Calculation results for films that contain scandium, density of states near the Fermi level and work function

The table lists the density of states near the Fermi level and work function of 8 films that contain scandium. All values were calculated with r2SCAN in VASP 6.6.1. The structures used here come from an earlier relaxation with PBEsol.

```
crystal,crystal structure,film,DOS within 0.2 eV of the Fermi level (states/eV per atom),work function (eV)
Sc2InNiCu(100),–,"7 Å, Cu at the surface",0.708,3.617
ScSe(001),rock salt,21.6 Å,0.538,3.034
Sc2InNi2(100),–,"7 Å, Ni at the surface",0.646,3.378
ScZrCu2(110),P4/mmm,6.8 Å,1.022,3.661
ScS(110),–,"11 Å, Sc at the surface",0.446,2.857
ScCoSi(010),Pnma,5.9 Å,0.580,4.070
ScRu(110),CsCl type,13.4 Å,0.750,4.170
LuSc2S3(110),–,"11 Å, Lu at the surface",0.505,2.924
```

Crystals with a higher density of states near the Fermi level mostly have a larger work function as well. Sc2InNiCu(100) is an exception. Its density of states near the Fermi level is higher than that of ScCoSi(010), 0.708 states/eV per atom against 0.580 states/eV per atom. Yet its work function is smaller, 3.617 eV against 4.070 eV. In work function, ScRu(110) leads the table with 4.170 eV. ScS(110) comes last with 2.857 eV.